The following 14 vanadium-doped crystals were calculated with r2SCAN in the unnamed code. The table gives their distance to the site's neighbours, maximum atomic spin moment and maximum gap near the Fermi level.

```
crystal    crystal structure                     defect  mean distance to neighbours (Å)  max. spin moment of an atom (μB)  max. gap near the Fermi level (eV)
GeO2                  rutile  V-doped, cell of 24 atoms                            1.914                             0.873                               1.230
TiZnO3                   R-3  V-doped, cell of 40 atoms                            1.951                             0.780                               2.275
MgSiN2                Pna2_1  V-doped, cell of 32 atoms                            1.868                             0.810                               2.110
In2O3                   R-3c  V-doped, cell of 40 atoms                            2.064                             1.602                               2.009
InGaZnO4                 R3m  V-doped, cell of 28 atoms                            2.072                             1.688                               1.369
Zr2HfTiO8              I-42m  V-doped, cell of 60 atoms                            2.106                             0.927                               1.350
HgTe                  P3_221  V-doped, cell of 24 atoms                            2.791                             2.698                               0.650
SiO2                  rutile  V-doped, cell of 48 atoms                            1.881                             0.866                               1.337
GaCuSe2                I-42d  V-doped, cell of 40 atoms                            2.515                             2.785                               0.379
La2Ti2O7               Fd-3m  V-doped, cell of 44 atoms                            1.970                             0.807                               1.580
GaP              zinc blende  V-doped, cell of 54 atoms                            2.370                             1.753                               1.143
Sr2ZnMoO6               I4/m  V-doped, cell of 40 atoms                            1.881                             0.094                               2.115
Na2MoO4               spinel  V-doped, cell of 56 atoms                            1.716                             0.220                               4.351
AlP              zinc blende  V-doped, cell of 54 atoms                            2.387                             1.804                               1.161
```

There is a positive tendency: where the maximum atomic spin moment is larger, the distance to the site's neighbours is usually larger. The tendency does not hold for V-doped SiO2 and V-doped TiZnO3. Although V-doped SiO2 has a larger maximum atomic spin moment (0.866 μB against 0.780 μB), its distance to the site's neighbours is smaller (1.881 Å against 1.951 Å).